This section looks at 12 crystals of space group I-4m2. For each of them, the formation energy and mean nearest-neighbour distance were calculated with PBEsol, using Quantum ESPRESSO.

| crystal | formation energy (eV/atom) | mean nearest-neighbour distance (Å) |
|---|---|---|
| In3P2N | -0.024 | 2.379 |
| CaCoAgAs2 | -0.327 | 2.628 |
| AlGa2As2P | -0.375 | 2.411 |
| Cd3Te2Se | -0.419 | 2.736 |
| Cd2PbS3 | -0.491 | 2.584 |
| SrLiGaP2 | -0.790 | 2.601 |
| Ta2Nb2CN2 | -0.968 | 2.165 |
| ScBS3 | -0.977 | 2.170 |
| BaCu4PbO4 | -0.999 | 1.962 |
| BaCaCu4O4 | -1.369 | 1.946 |
| HfSiGeSnO8 | -2.417 | 1.760 |
| LiLaV2O7 | -2.685 | 1.900 |

- Among these crystals, the formation energy is highest for In3P2N (-0.024 eV/atom) and lowest for LiLaV2O7 (-2.685 eV/atom).
- On the whole, the formation energy tends to be higher where the mean nearest-neighbour distance is larger.
- An exception is Cd3Te2Se: its mean nearest-neighbour distance is larger than that of In3P2N (2.736 Å against 2.379 Å), yet its formation energy is lower (-0.419 eV/atom against -0.024 eV/atom).
- If the table is split, the 4 crystals that contain oxygen give a mean formation energy of -1.867 eV/atom, and the remaining crystals give -0.546 eV/atom.